Below are calculated volume per atom and density for 8 crystals of space group P4/mmm. The method throughout is HSE06, and the code is the unnamed code. The mean atomic mass is not a calculated result. It follows directly from the formula.

| crystal | volume per atom (Å³) | density (g/cm³) | mean atomic mass (u) |
|---|---|---|---|
| Al2PN | 12.32 | 3.3 | 24.7 |
| SrCaGe2O6 | 10.66 | 5.7 | 36.9 |
| Al5Ag | 16.49 | 4.1 | 40.5 |
| ZrTiN2 | 10.74 | 6.5 | 41.8 |
| ZrNbN2 | 11.17 | 7.9 | 53.0 |
| HfInN2 | 12.32 | 10.8 | 80.3 |
| Pd4SiGe | 15.82 | 9.2 | 87.7 |
| Pb2TeSe | 32.15 | 8.0 | 155.2 |

The density ranges from 3.3 g/cm³ for Al2PN up to 10.8 g/cm³ for HfInN2. Where the mean atomic mass is higher, the density is usually higher too. Take Pb2TeSe (mean atomic mass 155.2 u, density 8.0 g/cm³) and HfInN2 (mean atomic mass 80.3 u, density 10.8 g/cm³). The first has the higher mean atomic mass, but its density is lower, which goes against the trend. The volume per atom of Pb2TeSe is 32.15 Å³, against 12.32 Å³ for HfInN2. That is why Pb2TeSe is the less dense of the two even though its atoms are heavier, as density is mean atomic mass divided by volume per atom.